# Crystals of three elements: density, elastic constant C11 and volume per atom

The table collects SevenNet-l3i5 results from SevenNet for the density, elastic constant C11 and volume per atom of 10 crystals of three elements.

| crystal | density (g/cm³) | C11 (GPa) | volume per atom (Å³) |
|---|---|---|---|
| NbCuO3 (R-3c) | 5.9 | 300 | 11.4 |
| V6NiGe (Pm-3) | 6.9 | 225 | 13.2 |
| CoNi2Mo (F-43m) | 9.4 | 169 | 12.0 |
| SrMg2N2 (P4mm) | 3.2 | 150 | 16.9 |
| Ga5AsP4 (R3m) | 4.3 | 126 | 21.4 |
| KMgF3 (cubic perovskite) | 3.0 | 123 | 13.3 |
| LiPtSi (half-Heusler) | 8.1 | 120 | 15.7 |
| ZnGa2Ir2 (I4/mmm) | 11.9 | 94 | 16.5 |
| NiMo6S8 (R-3) | 5.5 | 82 | 17.9 |
| In3SbP2 (I-4m2) | 4.9 | 79 | 29.7 |

NbCuO3 has the highest elastic constant C11 in the table (300 GPa), and In3SbP2 has the lowest elastic constant C11 (79 GPa). In most cases, the crystal with the higher elastic constant C11 has the smaller volume per atom. Compared with ZnGa2Ir2, Ga5AsP4 has a higher elastic constant C11 (126 GPa against 94 GPa) but a larger volume per atom (21.4 Å³ against 16.5 Å³), contrary to the trend. The comparison of SrMg2N2 with KMgF3 yields another exception. Here SrMg2N2 shows the higher elastic constant C11, 150 GPa against 123 GPa, and nonetheless its volume per atom is larger, 16.9 Å³ against 13.3 Å³.